The following table holds calculated electron affinity and surface energy for 16 films with (11-20) faces. VASP 6.6.1 was used with r2SCAN for all of them.

| crystal | crystal structure | film | electron affinity (eV) | surface energy (J/m²) |
|---|---|---|---|---|
| Y2ScAlO6(11-20) | P-6m2 | 5.3 Å | 1.59 | 1.32 |
| BaS(11-20) | NiAs type | 8.7 Å | 1.73 | 0.64 |
| NaYS2(11-20) | R-3m | 6.0 Å | 2.67 | 1.04 |
| MgZn4Te5(11-20) | R3m | 4.3 Å | 3.15 | 0.27 |
| MgZnO2(11-20) | R3m | 6.5 Å | 3.21 | 1.34 |
| Zn4HgTe5(11-20) | R3m | 8.7 Å | 3.62 | 0.25 |
| CdSe(11-20) | wurtzite | 4.3 Å | 3.63 | 0.30 |
| GaAs(11-20) | wurtzite | 4.1 Å | 3.68 | 0.53 |
| MgHgTeSe(11-20) | R3m | 6.7 Å | 3.79 | 0.31 |
| CsCd4As3(11-20) | R-3m | 6.7 Å | 3.83 | 0.43 |
| Al2SbP(11-20) | P3m1 | 14.3 Å | 3.94 | 0.53 |
| Ge2SnTe2Se(11-20) | P3m1 | 6.3 Å | 4.25 | 0.36 |
| ScInO3(11-20) | R3c | 5.4 Å | 4.28 | 1.52 |
| GaInP2(11-20) | P3m1 | 6.0 Å | 4.38 | 0.71 |
| In5Sb2AsP2(11-20) | R3m | 6.5 Å | 4.42 | 0.53 |
| SrBi2O6(11-20) | P-31m | 8.4 Å | 6.00 | 1.08 |

The electron affinity ranges from 1.59 eV for Y2ScAlO6(11-20) to 6.00 eV for SrBi2O6(11-20). In this table the surface energy and the electron affinity show no clear relation.